**Table of density and lattice parameter a for crystals of space group Fm-3m that contain oxygen**

For 7 crystals of space group Fm-3m that contain oxygen I calculated the density and lattice parameter a with LDA, using VASP 6.6.1. The results are in the table below.

| crystal | density (g/cm³) | a (Å) |
|---|---|---|
| BaSrHf2O6 | 8.216 | 8.19 |
| NaLaSn2O6 | 6.441 | 7.99 |
| La2AlRuO6 | 7.511 | 7.63 |
| LuTaGe2O6 | 7.528 | 8.08 |
| La2TiRuO6 | 7.439 | 7.76 |
| BaLaTi2O6 | 6.480 | 7.83 |
| Sr2TiBiO6 | 6.453 | 8.16 |

I see no clear relation between density and lattice parameter a in this table. Density ranges from 6.441 g/cm³ for NaLaSn2O6 up to 8.216 g/cm³ for BaSrHf2O6. For the crystals that contain titanium, 3 in all, the density averages 6.791 g/cm³. For the remaining ones it averages 7.424 g/cm³.

These calculations say nothing about whether every crystal listed here can actually be made, and some are known only on paper.